Table of isotopically pure lattice thermal conductivity at 300 K, maximum zone-centre phonon frequency without LO shift and minimum direct gap for crystals with the rock-salt structure

We ran r2SCAN calculations in VASP 6.6.1 on 7 crystals with the rock-salt structure, and the table shows the resulting isotopically pure lattice thermal conductivity at 300 K, maximum zone-centre phonon frequency without LO shift and minimum direct gap.

```
crystal  lattice thermal conductivity at 300 K, single isotopes (W/(m K))  max. phonon at Γ, no LO shift (cm⁻¹)  minimum direct gap (eV)
NaBr                                                                 3.28                                   125                     5.04
MgTe                                                                 5.02                                   145                     2.83
MgSe                                                                12.36                                   184                     3.45
ZnO                                                                 11.99                                   229                     2.93
CaO                                                                 32.25                                   290                     4.59
MgO                                                                 70.34                                   406                     5.73
AlN                                                                 81.38                                   475                     6.62
```

Sorting the table by isotopically pure lattice thermal conductivity at 300 K shows the maximum zone-centre phonon frequency without LO shift mostly rising with it, so crystals with a higher isotopically pure lattice thermal conductivity at 300 K usually have a higher maximum zone-centre phonon frequency without LO shift. The tendency does not hold for MgSe and ZnO. Although the isotopically pure lattice thermal conductivity at 300 K of MgSe is higher (12.36 W/(m K) against 11.99 W/(m K)), its maximum zone-centre phonon frequency without LO shift is lower than that of ZnO (184 cm⁻¹ against 229 cm⁻¹). The maximum zone-centre phonon frequency without LO shift ranges from 125 cm⁻¹ for NaBr up to 475 cm⁻¹ for AlN.